The table lists the effective electron mass and effective hole mass of 13 crystals of 5 elements, calculated with PBEsol in Quantum ESPRESSO 7.5.

```
crystal               electron mass (mₑ)  hole mass (mₑ)
Al3Ga2InAs3P3 (Cm)                   0.1             0.2
ScAlGaIn3N6 (Cm)                     0.2             0.4
Ca2Pb2BiSbS (I4mm)                   0.2             0.4
Y2Sc2AlGaN6 (C2)                     0.3             0.4
Y2Sc2GaInN6 (C2)                     0.4             0.6
Y4AlGaIn4N10 (P2/m)                  0.2             0.7
CaLi4Ta4PbO14 (Cmmm)                 0.4             1.0
BaCaZrTiO6 (F-43m)                   0.6             1.2
LiAsP3HO10 (C2)                      0.8             1.2
BaSrHfSnO6 (P4/nmm)                  0.3             1.3
SrHfSnPbO6 (P4/mmm)                  0.4             1.5
KNa2Ti2AgO6 (C2)                     0.6             2.0
HfSiGeSnO8 (I-4m2)                   0.4             2.4
```

For the majority of entries, a larger effective hole mass is accompanied by a larger effective electron mass. Comparing HfSiGeSnO8 with LiAsP3HO10 gives a counterexample. The effective hole mass of HfSiGeSnO8 (2.4 mₑ) exceeds that of LiAsP3HO10 (1.2 mₑ), while the effective electron mass of HfSiGeSnO8 (0.4 mₑ) is smaller than that of LiAsP3HO10 (0.8 mₑ). A similar departure occurs for BaSrHfSnO6 and Y2Sc2GaInN6. Although BaSrHfSnO6 has the larger effective hole mass (1.3 mₑ, compared with 0.6 mₑ for Y2Sc2GaInN6), the effective electron mass of BaSrHfSnO6 is smaller, at 0.3 mₑ against 0.4 mₑ. The effective hole mass ranges from 0.2 mₑ for Al3Ga2InAs3P3 to 2.4 mₑ for HfSiGeSnO8. The mean effective hole mass is 1.5 mₑ among the 7 crystals that contain oxygen and 0.5 mₑ among the remainder.